## Band gaps across crystals that contain selenium

Here we have 8 crystals that contain selenium, and the table gives their band gaps as we calculate them with HSE06@PBE in GPAW. We take the crystal structures as relaxed beforehand with r2SCAN, and compute everything here on top of them. We don't compute the mean atomic mass. It follows directly from the chemical formula.

```json
[
  {"crystal": "Cd10Te8SeS", "structure": "Pm", "mean atomic mass (u)": 113, "band gap (eV)": 1.0},
  {"crystal": "Ge4Te2SeS", "structure": "C2/m", "mean atomic mass (u)": 82, "band gap (eV)": 0.6},
  {"crystal": "Cd12TeSeS10", "structure": "P1", "mean atomic mass (u)": 78, "band gap (eV)": 1.6},
  {"crystal": "ZnSe", "structure": "zinc blende", "mean atomic mass (u)": 72, "band gap (eV)": 2.3},
  {"crystal": "Ca3Zn2CdSe3S3", "structure": "P31m", "mean atomic mass (u)": 58, "band gap (eV)": 2.4},
  {"crystal": "K3SeF", "structure": "Pm-3m", "mean atomic mass (u)": 43, "band gap (eV)": 3.2},
  {"crystal": "CaSeO4", "structure": "I4_1/a", "mean atomic mass (u)": 31, "band gap (eV)": 5.7},
  {"crystal": "Li2ZrSeO6", "structure": "R3", "mean atomic mass (u)": 28, "band gap (eV)": 4.1}
]
```

If we scan the band gap column, CaSeO4 comes out on top and Ge4Te2SeS ends up at the bottom. The table shows a clear tendency. Crystals whose band gap is larger mostly have a mean atomic mass that is lower. Compare Cd10Te8SeS with Ge4Te2SeS. With 1.0 eV against 0.6 eV, Cd10Te8SeS has the larger band gap, yet its mean atomic mass of 113 u comes out higher than the 82 u we find for Ge4Te2SeS. The 3 crystals that contain tellurium have a mean band gap of 1.1 eV, and the others have one of 3.5 eV.